**Layer spacing, mean nearest-neighbour distance and energy above the bulk for sheets that contain selenium, as calculated**

Here we collect 13 sheets that contain selenium together with their layer spacing, mean nearest-neighbour distance and energy above the bulk. Every value was calculated with rev-vdW-DF2, using Quantum ESPRESSO.

\begin{tabular}{lrrrr}
\hline
crystal & form & layer spacing (Å) & mean nearest-neighbour distance (Å) & energy above the bulk (J/m²) \\
\hline
VSe2 & 3 layers & 6.1913 & 2.471 & 0.4 \\
WMoSe4 & 2 layers & 6.5640 & 2.538 & 0.4 \\
Ge2SeS & 4 layers & 5.3869 & 2.487 & 0.5 \\
PtSe2 & 4 layers & 5.1081 & 2.530 & 0.4 \\
GaIn3Se2S2 & 2 layers & 8.2376 & 2.514 & 0.3 \\
WSe2 & 2 layers & 6.5831 & 2.543 & 0.4 \\
Bi2Se3 & 3 layers & 9.6497 & 2.916 & 0.3 \\
Ga2In2SeS3 & 2 layers & 8.0708 & 2.412 & 0.3 \\
ZrSeS2 & 2 layers & 9.2265 & 2.410 & 0.3 \\
Ge2Sb2Se5 & 2 layers & 16.0520 & 2.808 & 0.3 \\
W2Mo2Se3S5 & 2 layers & 6.3582 & 2.441 & 0.4 \\
ZrSn2Se6 & 2 layers & 6.1719 & 2.714 & 0.3 \\
ZnSnSeS & 2 layers & 7.9945 & 2.494 & 0.3 \\
\hline
\end{tabular}

The mean nearest-neighbour distance and the layer spacing do not appear to be related in any clear way here.